### Calculated volume per atom and density of crystals that contain lanthanum

We calculated the volume per atom and density of 8 crystals that contain lanthanum with PET-OMAD-S in UPET. The table collects the results. The column of mean atomic mass comes from the formula, not from the calculations.

```
crystal               mean atomic mass (u)  volume per atom (Å³)  density (g/cm³)
CaLa (P4/mmm)                           89                  37.6             3.95
LiLa (P4/mmm)                           73                  27.8             4.36
La2AlAs3 (P-6m2)                        88                  25.5             5.75
LaAl3Au (I4mm)                          83                  20.3             6.82
LaTaO4 (C2/c)                           64                  13.9             7.63
LaSc3N4 (Pm-3m)                         41                  13.2             5.20
LaTiAlSnO6 (F-43m)                      43                  11.3             6.28
LaAl2BiO6 (P4_2/mcm)                    50                  10.8             7.64
```

The crystals with a larger volume per atom mostly also have a higher mean atomic mass. One exception is LaSc3N4, whose volume per atom (13.2 Å³) is larger than that of LaAl2BiO6 (10.8 Å³) while its mean atomic mass (41 u) is lower than that of LaAl2BiO6 (50 u). The mean volume per atom is 12.0 Å³ for the 3 crystals that contain oxygen and 24.9 Å³ for the others.